Each row of the table is one of 9 films with (001) faces, and the columns give the surface energy and mean nearest-neighbour distance. These numbers were not measured but calculated, with PBE in GPAW 26.7.0.

```
crystal         crystal structure    film  surface energy (J/m²)  mean nearest-neighbour distance (Å)
Fe2Ni(001)                 I4/mmm  22.2 Å                   2.48                               2.4974
GaAu(001)                    Pnma  16.1 Å                   0.82                               2.6424
ZrTiO4(001)              P2_12_12  11.4 Å                   2.15                               1.9472
TaNO(001)                  P2_1/c   5.2 Å                   1.37                               1.9284
Ta3Si4Ge2(001)               C222   6.7 Å                   2.35                               2.6155
CuP2(001)                  P2_1/c   3.5 Å                   0.79                               2.2013
ScSb(001)               rock salt   5.9 Å                   0.51                               2.9154
InTe(001)               rock salt   6.3 Å                   0.10                               3.0411
In(001)                    I4/mmm   9.2 Å                   0.37                               3.3704
```

As a rule, crystals with a higher surface energy have a smaller mean nearest-neighbour distance, though the rule does not hold in every case. Fe2Ni(001) does not follow this pattern. Its surface energy of 2.48 J/m² is higher than the 1.37 J/m² of TaNO(001), yet its mean nearest-neighbour distance, 2.4974 Å, is larger than that of TaNO(001) (1.9284 Å). Among these crystals, the mean nearest-neighbour distance is largest for In(001), where it reaches 3.3704 Å. It is smallest for TaNO(001), at 1.9284 Å.